Results for crystals of space group P-6m2 that contain nitrogen: lattice parameter c, density and volume per atom

For 6 crystals of space group P-6m2 that contain nitrogen I computed the lattice parameter c, density and volume per atom with WC in GPAW 26.7.0. The table gives the results. The mean atomic mass is not a calculated result but follows from the formula.

| crystal | mean atomic mass (u) | c (Å) | density (g/cm³) | volume per atom (Å³) |
|---|---|---|---|---|
| Ta2WCN2 | 97.6 | 8.6097 | 15.2 | 10.673 |
| Ta2NbCN2 | 82.5 | 8.5681 | 12.6 | 10.869 |
| TiTa2CN2 | 75.0 | 8.4029 | 11.8 | 10.573 |
| TaZnN2 | 68.6 | 5.4707 | 10.8 | 10.520 |
| TaMnN2 | 66.0 | 5.3916 | 11.4 | 9.646 |
| Nb2CN | 53.0 | 5.6885 | 8.0 | 10.939 |

- The lattice parameter c ranges from 5.3916 Å for TaMnN2 to 8.6097 Å for Ta2WCN2.
- Crystals with a larger lattice parameter c mostly have a higher mean atomic mass as well.
- This does not hold for Nb2CN and TaZnN2. With 5.6885 Å against 5.4707 Å, Nb2CN has the larger lattice parameter c, yet its mean atomic mass is lower: 53.0 u against 68.6 u.